**A look at defect formation energy and outward shift of the neighbours across point defects in crystals that contain antimony**

Here are 17 point defects in crystals that contain antimony, and for each one we've got the defect formation energy and outward shift of the neighbours, computed with PBE using VASP 6.6.1.

```
crystal      crystal structure                                                                        defect  defect formation energy (eV)  mean outward shift of neighbours (Å)
BiSbTe3                      –                                    Bi-on-Sb antisite, sheet, cell of 20 atoms                          -0.3                                 0.055
GaIn2Sb3                  P3m1                             Ga-on-In antisite (site 1 of 2), cell of 24 atoms                          -0.1                                -0.119
GeSb2Te3Se                 R3m                             Te-on-Sb antisite (site 2 of 2), cell of 28 atoms                           0.1                                 0.024
Li3Zn2SbO6                C2/m                                           Li-on-Zn antisite, cell of 36 atoms                           0.2                                 0.030
RuSbAs                  Pmn2_1    Sb-on-As antisite, −1% biaxial strain in the (010) plane, cell of 24 atoms                           0.5                                 0.096
ZrTiAl2Sb2                F222                                           Ti-on-Sb antisite, cell of 36 atoms                           0.6                                -0.052
TiPbSb2                    R3m                                                  Pb vacancy, cell of 27 atoms                           0.8                                -0.395
Sb4Te3Se3                   Pm                             Te-on-Sb antisite (site 3 of 4), cell of 30 atoms                           1.0                                 0.026
In3Sb2P                   P3m1                             In-on-Sb antisite (site 1 of 2), cell of 24 atoms                           1.1                                 0.016
BiSb3Te3Se3                 P1                          Te vacancy (next to 1 Bi and 2 Sb), cell of 29 atoms                           1.2                                -0.065
GaInSb2                  P-4m2                                           Sb-on-In antisite, cell of 32 atoms                           1.3                                 0.116
Sb3As                     R-3m        As vacancy, +1.5% biaxial strain in the (0001) plane, cell of 31 atoms                           1.3                                -0.486
Ga4SbAs3                 P-43m                                           Ga-on-As antisite, cell of 32 atoms                           1.6                                -0.013
BiSbTe2Se                    –                                           Sb vacancy, sheet, cell of 19 atoms                           1.6                                 0.290
RuSb2                     Pnnm  Ru-on-Sb antisite, +0.8% biaxial strain in the (001) plane, cell of 24 atoms                           3.0                                -0.164
YPdSb             half-Heusler                                                  Sb vacancy, cell of 23 atoms                           3.8                                 0.099
Al2SbAs                  P-4m2                                                  As vacancy, cell of 31 atoms                           3.9                                -0.240
```

Of all the crystals listed, the Sb vacancy in BiSbTe2Se comes out with the largest outward shift of the neighbours, 0.290 Å, while the As vacancy in Sb3As has the smallest, -0.486 Å. If you try to line up defect formation energy against outward shift of the neighbours here, no pattern really shows up.

The defect energies are for neutral defects, with atoms exchanged with the pure elements.